# Formation energy and lattice parameter a of crystals of space group Fm-3m that contain bromine

The following table collects formation energy and lattice parameter a for 7 crystals of space group Fm-3m that contain bromine. These are calculated values, obtained with MACE-MPA-0+D3(BJ) using MACE. The mean atomic mass follows from the formula alone, so it is not among the calculated results.

```
crystal     formation energy (eV/atom)  mean atomic mass (u)    a (Å)
Cs3BiBr6                         −1.64                 108.7  12.3583
Cs3SbBr6                         −1.59                 100.0  12.2833
Cs3InBr6                         −1.69                  99.3  12.0412
Cs2SnBr6                         −1.58                  96.0  10.8945
Cs3ScBr6                         −2.05                  92.3  11.9819
Cs2LiLaBr6                       −2.16                  89.1  11.2190
Rb2SnBr6                         −1.54                  85.5  10.6671
```

There is a tendency in the table for the mean atomic mass to be higher where the lattice parameter a is larger. Cs3ScBr6 and Cs2SnBr6 are one example that goes against this tendency. Cs3ScBr6 has the larger lattice parameter a (11.9819 Å against 10.8945 Å), but its mean atomic mass is lower: 92.3 u against 96.0 u. The lattice parameter a of Cs3BiBr6, 12.3583 Å, is the largest in the table, while that of Rb2SnBr6, 10.6671 Å, is the smallest.